Point defects in crystals that contain silver: maximum atomic spin moment and gap between filled and empty levels

The following data cover 11 point defects in crystals that contain silver. Their maximum atomic spin moment and gap between filled and empty levels were calculated with HSE06, using the unnamed plane-wave code. All crystal structures were relaxed beforehand with r2SCAN.

| crystal | crystal structure | defect | max. spin moment of an atom (μB) | gap between filled and empty levels (eV) |
|---|---|---|---|---|
| CdCuAgSiTe4 | I-4 | V-doped, cell of 40 atoms | 1.813 | 0.981 |
| AlCd2AgTe4 | Amm2 | 25% Fe | 3.542 | 1.104 |
| ZnAg2I4 | Pmn2_1 | Fe-doped, cell of 28 atoms | 3.632 | 3.066 |
| Ga2Ag2Te3S | C2 | Sb-doped, cell of 32 atoms | 0.273 | 0.594 |
| MgAg2GeTe4 | I-42m | Mg-on-Ge antisite, cell of 32 atoms | 0.145 | 0.000 |
| Mg2AlAgTe4 | I-42m | Ti-doped, cell of 40 atoms | 0.976 | 2.260 |
| InCd2AgS4 | I-42m | Pb-doped, cell of 40 atoms | 0.162 | 0.414 |
| CsAgC2 | P4_2/mmc | As-doped, cell of 32 atoms | 0.326 | 0.857 |
| Ag3SeNO3 | R3c | Ge-doped, cell of 32 atoms | 0.662 | 0.634 |
| Cu2AgPS4 | Pmn2_1 | Br-doped, cell of 32 atoms | 0.218 | 0.847 |
| Cu2AgAsS4 | I-42m | S-on-As antisite, cell of 40 atoms | 0.132 | 0.555 |

On the whole, a larger gap between filled and empty levels goes with a larger maximum atomic spin moment. The tendency does not hold for Ti-doped Mg2AlAgTe4 and V-doped CdCuAgSiTe4. Here the crystal with the larger gap between filled and empty levels, Ti-doped Mg2AlAgTe4 (2.260 eV against 0.981 eV), has the smaller maximum atomic spin moment (0.976 μB against 1.813 μB).